This table contains 12 point defects in crystals that contain copper. For each, the maximum shift of a host atom and defect formation energy were calculated with PET-OMat-S in UPET.

```
crystal     crystal structure                                                                      defect  max. shift of a host atom (Å)  defect formation energy (eV)
ZnCu2GeTe4                I-4  Ar interstitial, +0.8% biaxial strain in the (001) plane, cell of 41 atoms                          1.563                           3.1
Al8NiCuMo2             P4/mmm                        Mo vacancy (next to 8 Al and 2 Ni), cell of 23 atoms                          0.080                           2.9
MgCuP                    Pnma                                          P-on-Cu antisite, cell of 24 atoms                          0.499                           2.4
Cu3Sn                P6_3/mmc                                            N interstitial, cell of 25 atoms                          0.253                           2.1
InCuO2                   R-3m   Cu interstitial, −2% biaxial strain in the (0001) plane, cell of 29 atoms                          0.398                           2.1
CuP2                   P2_1/c                                           Cu interstitial, cell of 25 atoms                          0.758                           1.7
In3Cu8Ag                  R3m                 In vacancy (next to 3 Ag, 12 Cu and 1 In), cell of 35 atoms                          0.454                           1.6
MgCuSn           half-Heusler                                                Mg vacancy, cell of 23 atoms                          0.043                           1.5
Al4CuPtIr2                 Pm                                         Cu-on-Pt antisite, cell of 32 atoms                          0.074                           1.1
Al4CuAu                  I422                                         Al-on-Au antisite, cell of 24 atoms                          0.138                           0.9
Al3Cu                   P-3m1                        Al vacancy (next to 9 Al and 3 Cu), cell of 35 atoms                          0.039                           0.6
LiCu3                  I4/mmm                           Li-on-Cu antisite (site 1 of 2), cell of 32 atoms                          0.029                          −0.1
```

Crystals with a higher defect formation energy tend to have a larger maximum shift of a host atom. The Mo vacancy in Al8NiCuMo2 and the Cu interstitial in CuP2 depart from this tendency. The defect formation energy of the Mo vacancy in Al8NiCuMo2 is higher (2.9 eV against 1.7 eV), but its maximum shift of a host atom is smaller (0.080 Å against 0.758 Å). The Ar interstitial in ZnCu2GeTe4 shows the highest defect formation energy in the table, 3.1 eV. The lowest defect formation energy, −0.1 eV, belongs to the Li-on-Cu antisite in LiCu3.

The energies listed are for neutral defects, taking the pure elements as the source and sink of atoms.